Calculated outward shift of the neighbours, gap between filled and empty levels, maximum shift of a host atom and defect formation energy for 8 tellurium vacancies follow. Method: PBE, program: VASP 6.6.1.

```
crystal        crystal structure                                                                 defect  mean outward shift of neighbours (Å)  gap between filled and empty levels (eV)  max. shift of a host atom (Å)  defect formation energy (eV)
Sb4Te5Se                      Cm                             Te vacancy (site 5 of 5), cell of 29 atoms                                  -0.1                                     0.315                            0.5                           1.4
GeSb4Te7                   P-3m1                             Te vacancy (site 3 of 4), cell of 35 atoms                                  -0.1                                     0.150                            0.1                           1.4
ScBi2SbTe4Se2                  –      Te vacancy (next to 3 Bi, 2 Sb and 1 Sc), sheet, cell of 19 atoms                                  -0.1                                     0.000                            0.3                           1.9
KLiTe                     P4/nmm    Te vacancy, −1% biaxial strain in the (001) plane, cell of 23 atoms                                   0.0                                     0.730                            0.0                           4.0
ZnTe                       I-4m2  Te vacancy, −1.2% biaxial strain in the (001) plane, cell of 31 atoms                                  -0.1                                     1.469                            1.1                           1.9
Ge4SnTe4S                    R3m                             Te vacancy (site 4 of 4), cell of 29 atoms                                  -0.2                                     0.000                            0.5                           2.2
MgTe                   rock salt                                           Te vacancy, cell of 53 atoms                                   0.2                                     0.000                            0.2                           2.5
GeSb2Te4                       –                     Te vacancy (next to 3 Ge), sheet, cell of 27 atoms                                   0.2                                     0.000                            0.3                           1.7
```

Outward shift of the neighbours and gap between filled and empty levels show no clear relation in this table. Averaged over the 3 crystals that contain germanium, gap between filled and empty levels is 0.050 eV. Over the remaining crystals it is 0.503 eV.